This entry covers 16 crystals that contain aluminium. Their volume per atom, formation energy and density were calculated with TM, using VASP. The mean atomic mass is given for reference. It follows from the formula alone.

| crystal | structure | volume per atom (Å³) | mean atomic mass (u) | formation energy (eV/atom) | density (g/cm³) |
|---|---|---|---|---|---|
| ScAl5N6 | P3m1 | 11.0 | 21.99 | −1.42 | 3.311 |
| Al5Ni | I4/mcm | 15.2 | 32.27 | −0.21 | 3.519 |
| Al12W | Im-3 | 16.2 | 39.05 | −0.06 | 4.004 |
| Al2Cu | I4/mcm | 14.2 | 39.17 | −0.14 | 4.566 |
| MnAlCo2 | Heusler | 11.2 | 49.95 | −0.40 | 7.423 |
| MnAlCu2 | Heusler | 12.5 | 52.25 | −0.14 | 6.969 |
| Nb4Al3 | P6/mmm | 16.6 | 64.65 | −0.30 | 6.483 |
| AlGaRu | Fdd2 | 13.7 | 65.92 | −0.63 | 7.974 |
| Al3Mo4 | P6/mmm | 14.8 | 66.39 | −0.14 | 7.460 |
| AlGa3Ru2 | C2 | 13.8 | 73.05 | −0.57 | 8.769 |
| AlSb | NiAs type | 22.6 | 74.37 | 0.03 | 5.464 |
| AlCuPd2 | P4/mmm | 13.4 | 75.84 | −0.60 | 9.370 |
| Ta2Al3Co | R-3m | 14.4 | 83.63 | −0.42 | 9.642 |
| MgZrAlIr | F-43m | 16.4 | 83.68 | −0.62 | 8.490 |
| Ta4Al3 | P6/mmm | 16.4 | 114.96 | −0.22 | 11.631 |
| AlCuPt2 | P4/mmm | 13.6 | 120.17 | −0.68 | 14.701 |

Sorting by density roughly sorts by mean atomic mass in the same direction. The match is not exact. Compare MnAlCo2 with AlSb. The density of MnAlCo2 is higher, at 7.423 g/cm³ versus 5.464 g/cm³. Its mean atomic mass, at 49.95 u versus 74.37 u, is lower all the same. Density is mean atomic mass over volume per atom. For AlSb, the heavier atoms are outweighed by the space they occupy. Its volume per atom is 22.6 Å³, against 11.2 Å³ for MnAlCo2. This makes AlSb the less dense crystal. AlCuPt2 has the highest density in the table, at 14.701 g/cm³. ScAl5N6 has the lowest, at 3.311 g/cm³.